We use SIESTA with LDA to calculate the Fermi velocities of 10 crystals of two elements. The table shows the results. The calculations use crystal structures that we relax beforehand with PBEsol. Unlike the other columns, the mean atomic mass is not a calculated result but follows from the formula.

\begin{tabular}{lrrr}
\hline
crystal & structure & mean atomic mass (u) & mean Fermi velocity (×10⁵ m/s) \\
\hline
TiIr & Pmma & 120 & 4.16 \\
VSe & wurtzite & 65 & 2.61 \\
CoO & rock salt & 37 & 1.55 \\
CrFe3 & R-3m & 55 & 3.06 \\
WN & WC type & 99 & 7.25 \\
Ni3Au & R-3m & 93 & 2.23 \\
Ag3Au & R-3m & 130 & 13.71 \\
Fe3Ni & Fm-3m & 57 & 1.97 \\
RhIr3 & C2/m & 170 & 5.71 \\
FeMo & Cmme & 76 & 4.36 \\
\hline
\end{tabular}

As a rule, the table shows a higher mean atomic mass for crystals whose Fermi velocity is higher. The trend breaks for CrFe3 and Ni3Au. Although the Fermi velocity of CrFe3 is higher (3.06 ×10⁵ m/s, compared with 2.23 ×10⁵ m/s for Ni3Au), the mean atomic mass of CrFe3 is lower (55 u, compared with 93 u). The Fermi velocity ranges from 1.55 ×10⁵ m/s for CoO up to 13.71 ×10⁵ m/s for Ag3Au.